### Calculated mean nearest-neighbour distance, elastic constant C13 and elastic constant C12 of crystals of space group I4/mmm

The mean nearest-neighbour distance, elastic constant C13 and elastic constant C12 of 10 crystals of space group I4/mmm are listed in the table below. All values were calculated at the SevenNet-l3i5 level with SevenNet 0.13.0.

<table>
<tr><th>crystal</th><th>mean nearest-neighbour distance (Å)</th><th>C13 (GPa)</th><th>C12 (GPa)</th></tr>
<tr><td>FeCo2Ni</td><td>2.450</td><td>152.3</td><td>200.21</td></tr>
<tr><td>Al2Co2Cu</td><td>2.477</td><td>144.9</td><td>157.81</td></tr>
<tr><td>ZnGa2Ir2</td><td>2.630</td><td>140.8</td><td>141.23</td></tr>
<tr><td>Y2ScGaN4</td><td>2.322</td><td>120.5</td><td>99.79</td></tr>
<tr><td>HfTi2C3</td><td>2.189</td><td>107.9</td><td>150.53</td></tr>
<tr><td>In4Ni</td><td>2.896</td><td>36.6</td><td>50.80</td></tr>
<tr><td>Sc2TeO2</td><td>2.364</td><td>28.9</td><td>63.29</td></tr>
<tr><td>Ba2Sr2P2O</td><td>2.823</td><td>19.0</td><td>24.88</td></tr>
<tr><td>BaSrAs</td><td>3.239</td><td>16.4</td><td>6.32</td></tr>
<tr><td>K5Br4Cl</td><td>3.282</td><td>6.1</td><td>12.10</td></tr>
</table>

The mean nearest-neighbour distance ranges from 2.189 Å for HfTi2C3 to 3.282 Å for K5Br4Cl. On the whole, crystals with a larger mean nearest-neighbour distance are found to have a lower elastic constant C12. Contrary to this tendency, Al2Co2Cu has a larger mean nearest-neighbour distance than Y2ScGaN4 (2.477 Å against 2.322 Å), while its elastic constant C12 is higher (157.81 GPa against 99.79 GPa). An additional counterexample is provided by FeCo2Ni relative to HfTi2C3. The larger mean nearest-neighbour distance is found for FeCo2Ni (2.450 Å, as opposed to 2.189 Å), while the elastic constant C12 of FeCo2Ni, at 200.21 GPa, is higher than that of HfTi2C3 at 150.53 GPa.